Calculated density and volume per atom for crystals of four elements

Using tblite 0.8.0 and GFN1-xTB, I worked out the density and volume per atom of 15 crystals of four elements. The results are gathered in the table. I include the mean atomic mass for reference. It depends only on the formula.

```
crystal,structure,mean atomic mass (u),density (g/cm³),volume per atom (Å³)
AlGaIn2As4,P3m1,78.25,5.26,24.7
LiTi4CuS8,F-43m,37.03,3.55,17.3
Ga3InSbAs3,Pmm2,83.81,5.50,25.3
Si6GeSn2C7,P3m1,35.16,4.54,12.9
Al2Ga2As3P,R3m,56.14,4.13,22.5
AlGaIn2P4,Fmm2,56.28,3.92,23.8
TiSi2Ge4Sn,P-42m,64.16,4.43,24.1
AlGaIn2P4,I-4,56.28,3.92,23.8
Al7Sb2As2P3,R3m,48.23,3.57,22.4
AlGa2In3P6,Pm,58.06,4.04,23.9
Si5Ge5SnC,Cm,52.86,4.11,21.4
Al3GaAsP3,Cm,39.81,3.05,21.7
WMoSe3S,P3m1,91.46,8.11,18.7
Al5Ga3SbP7,Cm,42.67,3.19,22.2
Al7GaAs6P2,Imm2,48.13,3.68,21.7
```

If I sort the table by volume per atom, Ga3InSbAs3 comes out on top at 25.3 Å³ and Si6GeSn2C7 at the bottom at 12.9 Å³. I see a general tendency for the mean atomic mass to be higher when the volume per atom is larger. It is a tendency, not a law. Al2Ga2As3P and WMoSe3S break the pattern. With 22.5 Å³, Al2Ga2As3P has the larger volume per atom (against 18.7 Å³ for WMoSe3S), while its mean atomic mass of 56.14 u is lower than the 91.46 u of WMoSe3S. I found another exception in Al5Ga3SbP7 and Si5Ge5SnC. Although Al5Ga3SbP7 has the larger volume per atom of the two, 22.2 Å³ versus 21.4 Å³, its mean atomic mass is lower: 42.67 u against 52.86 u for Si5Ge5SnC. Splitting the table in two, I get a mean volume per atom of 23.3 Å³ for the 9 crystals that contain gallium and of 19.5 Å³ for the rest.